Densities of states near the Fermi level for a set of crystals of space group R3m

Below are the densities of states near the Fermi level of 11 crystals of space group R3m. They come from LDA calculations in SIESTA. We used structures relaxed with PBEsol. The column for mean atomic mass is derived from the formula rather than calculated.

| crystal | mean atomic mass (u) | DOS within 0.2 eV of the Fermi level (states/eV per atom) |
|---|---|---|
| GaB3As2N2 | 35.00 | 0.021 |
| Si3GeC4 | 25.62 | 0.096 |
| HfSnNO | 81.80 | 0.123 |
| InBSbN | 65.35 | 0.125 |
| SiGe5Sn2 | 78.58 | 0.135 |
| Si3SnC4 | 31.38 | 0.181 |
| Ta3Al2Si2C3 | 68.90 | 0.228 |
| GePb4C5 | 96.15 | 0.260 |
| InAg3Au | 127.08 | 0.274 |
| PdPtTe2 | 139.18 | 0.496 |
| Li3Nb2Ir3B | 88.23 | 0.533 |

Li3Nb2Ir3B has the highest density of states near the Fermi level, 0.533 states/eV per atom. GaB3As2N2 has the lowest density of states near the Fermi level, 0.021 states/eV per atom. The mean atomic mass largely follows the density of states near the Fermi level. Crystals with a higher density of states near the Fermi level mostly show a higher mean atomic mass. Compare Si3SnC4 with HfSnNO. The density of states near the Fermi level of Si3SnC4 is higher, at 0.181 states/eV per atom against 0.123 states/eV per atom. But its mean atomic mass is lower, at 31.38 u against 81.80 u. Li3Nb2Ir3B and InAg3Au form another counterexample. The density of states near the Fermi level of Li3Nb2Ir3B is higher (0.533 states/eV per atom against 0.274 states/eV per atom), while its mean atomic mass is lower (88.23 u against 127.08 u).